Lead-doped crystals: substitution energy and change in volume per atom

For 10 lead-doped crystals, substitution energy and change in volume per atom were calculated with MACE-MPA-0, using MACE. The results are collected below.

| crystal | crystal structure | defect | substitution energy (eV) | change in volume (%) |
|---|---|---|---|---|
| SrTiO3 | cubic perovskite | Pb-doped, cell of 35 atoms | 4.19 | 0.37 |
| Al3In3AsP5 | P3m1 | Pb-doped, cell of 48 atoms | 1.07 | 0.47 |
| GaInP2 | R3m | Pb-doped, cell of 32 atoms | 1.36 | 1.01 |
| InAlN2 | I-42d | Pb-doped, +1.2% biaxial strain in the (001) plane, cell of 32 atoms | 1.79 | 1.11 |
| GaAs | wurtzite | Pb-doped, cell of 48 atoms | 1.32 | 1.36 |
| SrIn2As2 | P6_3/mmc | Pb-doped, cell of 30 atoms | 1.48 | 1.77 |
| La2ScInO6 | P2_1/c | Pb-doped, cell of 40 atoms | 2.45 | 1.90 |
| GaAgSe2 | I-42d | Pb-doped, cell of 32 atoms | 0.23 | 2.38 |
| Ga2Pt | I4/mmm | Pb-doped, −0.8% biaxial strain in the (001) plane, cell of 24 atoms | 1.18 | 2.68 |
| AlGaO3 | R32 | Pb-doped, cell of 40 atoms | 7.29 | 4.42 |

Compared crystal by crystal, substitution energy and change in volume per atom follow no recognizable pattern. Pb-doped AlGaO3 and Pb-doped SrTiO3 mark the two ends of the range in change in volume per atom, with 4.42 % and 0.37 %. Only neutral defects are considered, and the reference for exchanged atoms is the pure elements.